Calculations with PBE in VASP 6.6.1 gave the mean nearest-neighbour distance and maximum atomic spin moment shown here for 8 crystals that contain palladium. Unlike the other quantities, the mean atomic mass requires no calculation beyond the formula.

\begin{tabular}{lrrrr}
\hline
crystal & structure & mean atomic mass (u) & mean nearest-neighbour distance (Å) & max. spin moment of an atom (μB) \\
\hline
NiAuPdPt & Cm & 139 & 2.679 & 0.79 \\
Co3Pd2Pt2 & I4/mmm & 111 & 2.584 & 1.88 \\
FePd3 & Fm-3m & 94 & 2.684 & 3.31 \\
Mn2Ni6Pd3Pt & Pmm2 & 81 & 2.580 & 3.72 \\
CoPd3N & P4/mmm & 78 & 2.133 & 1.22 \\
Ni5Pd3 & I4/mmm & 77 & 2.606 & 0.81 \\
Fe2CoNi8Pd & P4/mmm & 62 & 2.492 & 2.88 \\
FeCu2PdN & P4/mmm & 61 & 2.094 & 2.57 \\
\hline
\end{tabular}

Across the table, the mean nearest-neighbour distance ranges from 2.094 Å for FeCu2PdN to 2.684 Å for FePd3. Where the mean atomic mass is higher, the mean nearest-neighbour distance is mostly larger as well. An exception is Mn2Ni6Pd3Pt: its mean atomic mass is higher than that of Ni5Pd3 (81 u against 77 u), but its mean nearest-neighbour distance is smaller (2.580 Å against 2.606 Å). For CoPd3N and Ni5Pd3, the mean atomic mass is 78 u and 77 u respectively, nearly the same, whereas the mean nearest-neighbour distance is 2.133 Å and 2.606 Å.